The mean nearest-neighbour distance and minimum direct gap of crystals of space group P3m1

For each of 11 crystals of space group P3m1, the table gives the mean nearest-neighbour distance and minimum direct gap as calculated with PBE+D3(BJ) in CP2K 2026.2.

| crystal | mean nearest-neighbour distance (Å) | minimum direct gap (eV) |
|---|---|---|
| LaLuO3 | 2.287 | 4.4 |
| Al2AsP | 2.390 | 2.0 |
| SrGaSnH | 2.189 | 0.5 |
| Sn2Se3S | 2.706 | 0.7 |
| Ga3As2P | 2.415 | 0.7 |
| Ga2InP3 | 2.389 | 0.9 |
| AlGa2N3 | 1.924 | 2.2 |
| Ga4TeSeS2 | 2.449 | 0.3 |
| SiC | 1.796 | 2.5 |
| SiGe3 | 2.428 | 0.3 |
| Zn8Se3S5 | 2.360 | 1.4 |

At 2.706 Å, the mean nearest-neighbour distance of Sn2Se3S is the largest in the table. The mean nearest-neighbour distance of SiC, at 1.796 Å, is the smallest. Crystals with a larger mean nearest-neighbour distance tend to have a smaller minimum direct gap. One departure from the tendency involves Al2AsP and SrGaSnH. Although Al2AsP has the larger mean nearest-neighbour distance of the two, at 2.390 Å against 2.189 Å, its minimum direct gap of 2.0 eV is larger than the 0.5 eV of SrGaSnH.